Calculations with PET-OMat-S in UPET gave the elastic constant C13, mean nearest-neighbour distance and elastic constant C33 of 7 crystals that contain zinc, which are collected in the table below.

| crystal | structure | C13 (GPa) | mean nearest-neighbour distance (Å) | C33 (GPa) |
|---|---|---|---|---|
| Mg2ZnCdSe4 | P3m1 | 30.7 | 2.57 | 80.68 |
| Zn2CdHgS4 | P3m1 | 38.8 | 2.43 | 110.07 |
| Zn3HgTe3Se | R3m | 24.6 | 2.66 | 79.98 |
| Zn2CrAu | P4/mmm | 79.3 | 2.71 | 160.55 |
| Zn6AsP3 | R-3m | 48.8 | 2.48 | 101.26 |
| Zn8Te3Se4S | P3m1 | 28.5 | 2.51 | 100.13 |
| ZnFeCuMo | P4mm | 132.6 | 2.59 | 189.15 |

No clear relation between the elastic constant C13 and the mean nearest-neighbour distance was apparent in this table. No crystal in the table exceeded Zn2CrAu in mean nearest-neighbour distance (2.71 Å), and none fell below Zn2CdHgS4 (2.43 Å).